# Table of work function and density of states near the Fermi level for films with (11-20) faces

Below are calculated values of the work function and density of states near the Fermi level for 15 films with (11-20) faces. The method is PBE, and the program is CP2K. The geometry of each crystal was relaxed beforehand, using PBEsol.

| crystal | crystal structure | film | work function (eV) | DOS within 0.2 eV of the Fermi level (states/eV per atom) |
|---|---|---|---|---|
| TiAlBi2O6(11-20) | R-3 | 8.3 Å | 4.2 | 0.2 |
| WSiC2(11-20) | P3m1 | 9.3 Å | 4.6 | 0.3 |
| ZrTiN2(11-20) | P-6m2 | 4.6 Å | 3.4 | 0.7 |
| TiNbAlC(11-20) | P-3m1 | 4.6 Å | 3.7 | 0.7 |
| VGaC2(11-20) | P3m1 | 8.4 Å | 4.2 | 0.4 |
| TiWC2(11-20) | R-3m | 9.1 Å | 4.2 | 0.4 |
| PtIr(11-20) | R-3m | 6.9 Å | 5.1 | 1.6 |
| NbC(11-20) | P6_3/mmc | 4.7 Å | 4.1 | 0.5 |
| CoPtO2(11-20) | R-3m | 4.2 Å | 4.6 | 0.8 |
| PtTe2(11-20) | CdI2 type | 6.1 Å | 4.5 | 0.4 |
| ZnGeAs2(11-20) | R3m | 6.0 Å | 5.1 | 0.4 |
| AuPd(11-20) | WC type | 7.0 Å | 5.0 | 0.9 |
| CrSb(11-20) | NiAs type | 5.9 Å | 4.3 | 0.5 |
| Ni2BiAs(11-20) | P-6m2 | 7.6 Å | 4.5 | 0.6 |
| InBAs2(11-20) | P3m1 | 5.6 Å | 4.7 | 0.3 |

The density of states near the Fermi level ranges from 0.2 states/eV per atom for TiAlBi2O6(11-20) to 1.6 states/eV per atom for PtIr(11-20). No clear link between the density of states near the Fermi level and the work function can be seen here.